Crystals of space group I4/m that contain sulfur, calculated formation energy, volume per atom and density

Below are 6 crystals of space group I4/m that contain sulfur with their formation energy, volume per atom and density. Each value was computed in the unnamed code at the r2SCAN level.

\begin{tabular}{lrrr}
\hline
crystal & formation energy (eV/atom) & volume per atom (Å³) & density (g/cm³) \\
\hline
Tl2TeS4 & -0.130 & 27.9 & 5.64 \\
Sn4S5 & -0.405 & 24.5 & 4.79 \\
In2TeS4 & -0.522 & 26.7 & 4.31 \\
V5S4 & -1.063 & 14.0 & 5.04 \\
Hf5S4 & -1.258 & 19.6 & 9.63 \\
Sr2MgReS6 & -1.280 & 21.7 & 4.43 \\
\hline
\end{tabular}

The volume per atom spans from 14.0 Å³ for V5S4 to 27.9 Å³ for Tl2TeS4. In most cases, where the formation energy is higher, the volume per atom is larger. Compare V5S4 and Sr2MgReS6. V5S4 has the higher formation energy, -1.063 eV/atom against -1.280 eV/atom. Its volume per atom, 14.0 Å³, is still smaller than the 21.7 Å³ of Sr2MgReS6.